### Crystals that contain chlorine compared by refractive index, band gap and static permittivity

The following 11 crystals that contain chlorine were calculated with PBE, using Quantum ESPRESSO. For each crystal the table shows the refractive index, band gap and static permittivity.

```
crystal,structure,long-wavelength refractive index,band gap (eV),static relative permittivity
BaHCl,P4/nmm,1.888,3.485,9.71
CaCl2,Pnnm,1.656,5.344,7.16
Ag2BrCl,P4/mmm,2.334,0.627,19.46
NaAgCl2,R-3m,1.834,2.481,10.46
RbSrCl3,Cmcm,1.592,5.163,7.08
Cs2YAgCl6,Fm-3m,1.758,3.716,12.53
CaHCl,P4/nmm,1.861,3.910,8.42
K2PtCl4,P4/mmm,1.634,1.817,5.67
CsKCl2,P4/mmm,1.525,4.605,10.88
Na4BrCl3,I4/mmm,1.602,4.675,7.21
LiCl,zinc blende,1.565,5.950,4.71
```

The refractive index ranges from 1.525 for CsKCl2 to 2.334 for Ag2BrCl. Crystals with a higher refractive index mostly have a smaller band gap, though this is a tendency and not a strict rule.

Compare CaHCl with K2PtCl4. Although CaHCl has the higher refractive index (1.861 versus 1.634), its band gap of 3.910 eV is larger than the 1.817 eV of K2PtCl4. Although the refractive index of CaCl2 (1.656) is close to that of K2PtCl4 (1.634), their band gaps differ clearly, at 5.344 eV and 1.817 eV. Of the crystals in the table, 3 contain silver. Their mean refractive index is 1.975, while the others average 1.665.